For 7 crystals that contain molybdenum, the density, volume per atom and formation energy were calculated with r2SCAN, using GPAW. The results are gathered in the table below. The mean atomic mass follows from the formula alone, so it is not among the calculated results.

| crystal | structure | density (g/cm³) | mean atomic mass (u) | volume per atom (Å³) | formation energy (eV/atom) |
|---|---|---|---|---|---|
| W3Mo5 | P2/m | 13.559 | 128.9 | 15.79 | -0.005 |
| NbMo3 | P4/mmm | 9.773 | 95.2 | 16.17 | -0.091 |
| Nb2Mo3 | C2/m | 9.537 | 94.7 | 16.49 | -0.082 |
| TaNbMo2As8 | Cm | 8.388 | 88.8 | 17.57 | -0.428 |
| Mo3B2C | Amm2 | 8.124 | 53.6 | 10.95 | -0.070 |
| AlMo | P3m1 | 6.537 | 61.5 | 15.61 | 0.061 |
| MoSiC2 | P6_3mc | 5.281 | 37.0 | 11.64 | 0.225 |

- Of all the crystals listed, TaNbMo2As8 has the largest volume per atom, at 17.57 Å³. The smallest volume per atom belongs to Mo3B2C, at 10.95 Å³.
- The formation energy and the volume per atom tend to move in opposite directions: where the formation energy is higher, the volume per atom is mostly smaller.
- We should not read too much into this tendency. For AlMo the formation energy is 0.061 eV/atom and for Mo3B2C it is -0.070 eV/atom, so AlMo has the higher formation energy. Its volume per atom, however, is larger, at 15.61 Å³ against 10.95 Å³.
- If we take the 3 crystals that contain niobium, their mean volume per atom is 16.74 Å³. For the remaining crystals it is 13.50 Å³.